### Crystals that contain silver: effective hole mass, effective electron mass and minimum direct gap

Using VASP 6.6.1 with PBEsol, we calculated the effective hole mass, effective electron mass and minimum direct gap for 9 crystals that contain silver. The table shows what came out.

| crystal | structure | hole mass (mₑ) | electron mass (mₑ) | minimum direct gap (eV) |
|---|---|---|---|---|
| AgPO3 | R3m | 3.32 | 0.4 | 1.33 |
| KAl2AgF8 | Cmmm | 3.25 | 0.7 | 3.22 |
| AgAsO2 | C2/m | 3.08 | 0.6 | 2.14 |
| SrAgPO4 | Cmcm | 1.46 | 0.4 | 2.72 |
| LiAgCS3 | Cc | 0.98 | 1.9 | 1.53 |
| SrAgSCl | P4/nmm | 0.81 | 0.3 | 1.25 |
| Ag2GeO2 | C2/c | 0.81 | 0.9 | 1.39 |
| AgHS | Pmc2_1 | 0.59 | 0.3 | 1.20 |
| SrAgAs | P4_2/mmc | 0.51 | 0.2 | 0.66 |

The minimum direct gap and the effective electron mass mostly rise together here. SrAgPO4 and Ag2GeO2 go against this. Although SrAgPO4 has the larger minimum direct gap of the two, 2.72 eV against 1.39 eV, its effective electron mass is smaller, 0.4 mₑ against 0.9 mₑ.